Maximum shift of a host atom, outward shift of the neighbours and defect formation energy for point defects in crystals that contain arsenic

The table lists maximum shift of a host atom, outward shift of the neighbours and defect formation energy for 19 point defects in crystals that contain arsenic, calculated with PBEsol in VASP 6.6.1.

```
crystal     crystal structure                                                                                               defect  max. shift of a host atom (Å)  mean outward shift of neighbours (Å)  defect formation energy (eV)
K2Be2AsP                P-6m2                                                                  Be-on-As antisite, cell of 24 atoms                           0.02                                 0.015                          4.74
Ga3In2As4P                R3m                                           As-on-In antisite (next to 1 As and 3 P), cell of 30 atoms                           0.05                                −0.019                          1.75
Al3As2P                  P3m1  P-on-Al antisite (next to 1 As and 3 P), +1.2% biaxial strain in the (0001) plane, cell of 24 atoms                           0.09                                −0.007                          2.58
CdAs2O6                 P-31m                                                                         As vacancy, cell of 26 atoms                           0.10                                 0.084                         12.01
In3Sb2As                 P3m1                                                    As-on-Sb antisite (site 1 of 2), cell of 24 atoms                           0.13                                −0.122                         −0.20
Al5GaAs6                 Pmm2                                                    As-on-Al antisite (site 3 of 3), cell of 24 atoms                           0.13                                 0.128                          2.19
AlGaIn2As4                R3m                                                    Al-on-In antisite (site 1 of 2), cell of 32 atoms                           0.13                                −0.123                         −0.54
Re3As2S3                P-62m                                                                   S-on-Re antisite, cell of 24 atoms                           0.14                                 0.070                          0.59
LiCoAs                 P4/nmm                                                                  Li-on-As antisite, cell of 24 atoms                           0.14                                 0.046                          2.22
AlIn4AsP4                 R3m                                                    Al-on-In antisite (site 3 of 4), cell of 30 atoms                           0.16                                −0.136                         −0.62
RbZn4As3               P4/mmm                                                    Zn-on-As antisite (4-fold site), cell of 32 atoms                           0.16                                 0.009                          1.94
Al2AsP                    R3m          Al vacancy (next to 3 As and 1 P), +1% biaxial strain in the (0001) plane, cell of 63 atoms                           0.23                                −0.187                          4.31
GaIn3As2P2               Pmm2                                           In-on-P antisite (next to 2 Ga and 2 In), cell of 32 atoms                           0.25                                 0.188                          1.93
AlInAs2                 P-4m2                                                                         Al vacancy, cell of 31 atoms                           0.30                                −0.275                          3.84
AlGaSbAs                   Pm                                                    Al-on-Sb antisite (site 2 of 2), cell of 32 atoms                           0.34                                −0.144                          1.88
AlGa3As2N2               Cmm2                                                                          N vacancy, cell of 31 atoms                           0.45                                 0.008                          1.59
GaInAs2                  P3m1                                                           In vacancy (site 3 of 3), cell of 35 atoms                           0.50                                −0.440                          2.74
GaAlAs2                    Cm                                                           As vacancy (site 6 of 8), cell of 31 atoms                           0.60                                −0.189                          3.35
GaInAsN                  P3m1                                           N-on-As antisite (next to 3 Ga and 1 In), cell of 36 atoms                           0.67                                −0.374                         −0.32
```

In this table, defect formation energy and maximum shift of a host atom show no clear relation. Of all entries, the As vacancy in CdAs2O6 has the highest defect formation energy (12.01 eV) and the Al-on-In antisite in AlIn4AsP4 the lowest (−0.62 eV).